The data set covers 17 films that contain tellurium. For each of them the table gives the mean nearest-neighbour distance and surface energy, calculated with PET-OMat-S in UPET.

| crystal | crystal structure | film | mean nearest-neighbour distance (Å) | surface energy (J/m²) |
|---|---|---|---|---|
| MgTe(10-10) | wurtzite | 7.9 Å | 2.7408 | 0.272 |
| IrSbTe(100) | Pca2_1 | 6.4 Å | 2.6086 | 0.880 |
| Sc2Te2Se(11-20) | P-6m2 | 4.4 Å | 2.7020 | 0.459 |
| TeO2(001) | P2_12_12_1 | 13.2 Å | 1.8892 | 0.449 |
| Sn2TeSe(11-20) | R-3m | 8.7 Å | 2.8594 | 0.168 |
| NiTe(10-10) | NiAs type | 6.9 Å | 2.5686 | 0.401 |
| ZnCd3Te2Se2(010) | Cm | 4.4 Å | 2.5729 | 0.161 |
| SrTe(110) | rock salt | 7.0 Å | 3.3095 | 0.597 |
| MgZn4Te5(11-20) | R3m | 4.3 Å | 2.6251 | 0.196 |
| ZnHgTeS(11-20) | P3m1 | 8.6 Å | 2.4410 | 0.139 |
| MnTe2(001) | Fd-3m | 10.9 Å | 2.6497 | 0.292 |
| PtTe(10-10) | NiAs type | 18.3 Å | 2.8048 | 0.326 |
| ZnInAsTe(11-20) | R3m | 10.7 Å | 2.5634 | 0.354 |
| CdPbTeS(11-20) | R3m | 6.3 Å | 2.6955 | 0.124 |
| MnFeTe2(11-20) | P-3m1 | 6.1 Å | 2.5771 | 0.537 |
| AuTeI(001) | P2_1/c | 7.1 Å | 2.6532 | 0.041 |
| Sc2GeTe2Se2(010) | Imm2 | 11.4 Å | 2.6951 | 0.144 |

The surface energy is highest for IrSbTe(100), at 0.880 J/m², and lowest for AuTeI(001), at 0.041 J/m². In this table I see no clear relation between the mean nearest-neighbour distance and the surface energy. Although IrSbTe(100) (2.6086 Å) and ZnCd3Te2Se2(010) (2.5729 Å) are close in mean nearest-neighbour distance, their surface energy differs clearly, with 0.880 J/m² for IrSbTe(100) against 0.161 J/m² for ZnCd3Te2Se2(010).